Mean nearest-neighbour distance, elastic constant C12 and shear modulus across a set of crystals with the zinc-blende structure

Using GPAW with PBE+D3, the mean nearest-neighbour distance, elastic constant C12 and shear modulus were calculated for 7 crystals with the zinc-blende structure, and the results are gathered in the table.

| crystal | mean nearest-neighbour distance (Å) | C12 (GPa) | shear modulus (GPa) |
|---|---|---|---|
| GaP | 2.3867 | 59.7 | 49 |
| ZnSe | 2.4496 | 53.5 | 28 |
| CuBr | 2.4442 | 48.9 | 11 |
| GaAs | 2.4804 | 48.0 | 41 |
| CdSe | 2.6417 | 45.6 | 14 |
| HgSe | 2.6724 | 44.6 | 11 |
| LiBr | 2.5093 | 21.0 | 7 |

Of all entries, GaP shows the highest elastic constant C12, 59.7 GPa, and LiBr the lowest, 21.0 GPa. There is a general trend for the elastic constant C12 to be lower where the mean nearest-neighbour distance is larger. Not every crystal follows this pattern. Compare ZnSe and CuBr, whose mean nearest-neighbour distance values are 2.4496 Å and 2.4442 Å, respectively. Although the mean nearest-neighbour distance of ZnSe is larger, its elastic constant C12 (53.5 GPa) is higher than that of CuBr (48.9 GPa). Down the group, the elastic constant C12 decreases step by step: ZnSe 53.5 GPa, CdSe 45.6 GPa, HgSe 44.6 GPa.